Below are the mean nearest-neighbour distance and density of 6 crystals that contain carbon. They come from r2SCAN calculations in GPAW 26.7.0.

| crystal | mean nearest-neighbour distance (Å) | density (g/cm³) |
|---|---|---|
| VWC2 (P4/mmm) | 2.13 | 11.02 |
| Ge7Sn3C2 (Cm) | 2.29 | 5.76 |
| SiC (NiAs type) | 2.03 | 3.97 |
| Si2C (P-3m1) | 2.00 | 2.46 |
| HfC (P6_3/mmc) | 2.22 | 10.67 |
| Ti2CN (P-3m1) | 2.13 | 5.13 |

For mean nearest-neighbour distance, Ge7Sn3C2 stands at the top with 2.29 Å. Si2C stands at the bottom with 2.00 Å. Density and mean nearest-neighbour distance mostly rise together. A higher density usually comes with a larger mean nearest-neighbour distance. An exception is VWC2. Its density of 11.02 g/cm³ is higher than the 5.76 g/cm³ of Ge7Sn3C2. Its mean nearest-neighbour distance of 2.13 Å is smaller than the 2.29 Å of Ge7Sn3C2.